### Table of minimum direct gap, mean nearest-neighbour distance and density for crystals of space group P-4m2 that contain tin

In the table, 11 crystals of space group P-4m2 that contain tin are listed together with their minimum direct gap, mean nearest-neighbour distance and density, obtained from PBEsol calculations performed in GPAW 26.7.0. The mean atomic mass in the table is not a calculated result but follows from the chemical formula.

```
crystal        mean atomic mass (u)  minimum direct gap (eV)  mean nearest-neighbour distance (Å)  density (g/cm³)
Si2SnCO8                      26.24                    3.221                                 1.54            2.511
Si2GeSnO8                     31.29                    3.326                                 1.65            2.495
TiSi2SnO8                     29.23                    3.633                                 1.66            2.246
SnC3                          38.69                    0.556                                 1.79            6.362
Hf4SiGeSn2O16                 54.50                    3.290                                 1.87            7.453
SiSnC2                        42.70                    2.002                                 1.98            5.503
TiSnC2                        47.65                    1.447                                 2.08            5.492
Si11Sn                        35.64                    0.218                                 2.38            2.801
Si7Ge8Sn                      56.02                    0.214                                 2.42            4.186
Si5Ge6Sn                      57.91                    0.219                                 2.43            4.276
Si3Ge4Sn                      61.69                    0.243                                 2.44            4.447
```

Of the crystals listed, TiSi2SnO8 has the largest minimum direct gap, 3.633 eV, and Si7Ge8Sn has the smallest minimum direct gap, 0.214 eV. The mean nearest-neighbour distances roughly run against the minimum direct gaps, with the smaller mean nearest-neighbour distances found mostly among the crystals of larger minimum direct gap. This does not hold for TiSi2SnO8 compared with Si2SnCO8. With a larger minimum direct gap, 3.633 eV versus 3.221 eV, TiSi2SnO8 nonetheless has a larger mean nearest-neighbour distance, 1.66 Å versus 1.54 Å. The mean minimum direct gap is 3.368 eV among the 4 crystals that contain oxygen and 0.700 eV among those that do not.